For 8 films that contain mercury I calculated electron affinity and minimum direct gap with HSE06. The runs were done in VASP, and the results are in the table. Structures were not relaxed at this level but taken from a PBEsol relaxation.

\begin{tabular}{lrrrr}
\hline
crystal & crystal structure & film & electron affinity (eV) & minimum direct gap (eV) \\
\hline
Zn3CdHgS5(11-20) & R3m & 7.8 Å & 3.88 & 2.72 \\
Zn2Hg2SeS3(11-20) & – & 8 Å, Se at the surface & 3.96 & 2.38 \\
CdHgSeS(11-20) & R3m & 6.4 Å & 4.03 & 2.06 \\
CdHgTeSe(11-20) & R3m & 6.7 Å & 4.05 & 1.68 \\
Hg2TeS(11-20) & P3m1 & 8.8 Å & 4.23 & 1.54 \\
Hg5TeSe4(100) & I-4m2 & 8.8 Å & 4.44 & 1.16 \\
HgTe(10-10) & wurtzite & 16.0 Å & 4.45 & 0.78 \\
HgGeSe2(100) & Pmn2\_1 & 3.9 Å & 5.19 & 1.00 \\
\hline
\end{tabular}

Crystals with a larger minimum direct gap tend to have a smaller electron affinity, though not without exceptions. HgGeSe2(100) goes against this: its minimum direct gap is larger than that of HgTe(10-10) (1.00 eV against 0.78 eV), yet its electron affinity is larger (5.19 eV against 4.45 eV). Of all entries, HgGeSe2(100) has the largest electron affinity, at 5.19 eV. Zn3CdHgS5(11-20) has the smallest, at 3.88 eV. For the 4 entries that contain sulfur, the average electron affinity comes to 4.03 eV, and for the remainder to 4.53 eV.